### Results for crystals of two elements: electronic permittivity, minimum optical phonon frequency and volume per atom

Calculations with PBE+D3, carried out in VASP 6.6.1, provide the electronic permittivity, minimum optical phonon frequency and volume per atom of the 9 crystals of two elements listed below.

```
crystal  structure  electronic relative permittivity  min. optical phonon at Γ (cm⁻¹)  volume per atom (Å³)
MgF2      fluorite                             2.096                              244                 10.19
SrF2      fluorite                             2.228                              207                 16.54
CaF2      fluorite                             2.263                              243                 13.77
BeCl2         Ibam                             2.575                               61                 23.00
CdF2      fluorite                             2.813                              209                 13.60
BeCl2    CdI2 type                             3.503                               88                 17.74
AlN       wurtzite                             4.515                              239                 10.49
BeCl2     fluorite                             4.544                             −309                 17.60
MgTe      wurtzite                             5.490                               37                 33.19
```

The highest minimum optical phonon frequency in the table belongs to MgF2 (244 cm⁻¹). The lowest belongs to BeCl2 (fluorite) (−309 cm⁻¹). In general, crystals with a higher minimum optical phonon frequency have a smaller volume per atom, although the relation is not strict. This does not hold for BeCl2 (Ibam) and BeCl2 (fluorite). The minimum optical phonon frequency is 61 cm⁻¹ for BeCl2 (Ibam) and −309 cm⁻¹ for BeCl2 (fluorite), whereas the volume per atom is 23.00 Å³ for BeCl2 (Ibam) and 17.60 Å³ for BeCl2 (fluorite), so that the volume per atom of BeCl2 (Ibam) is larger. Where only one element changes, moving down a group of the periodic table, the minimum optical phonon frequency falls at each step: MgF2 244 cm⁻¹, CaF2 243 cm⁻¹, SrF2 207 cm⁻¹. Where a frequency in this table is negative, it represents an imaginary mode. A structure with such a mode is not stable in this form.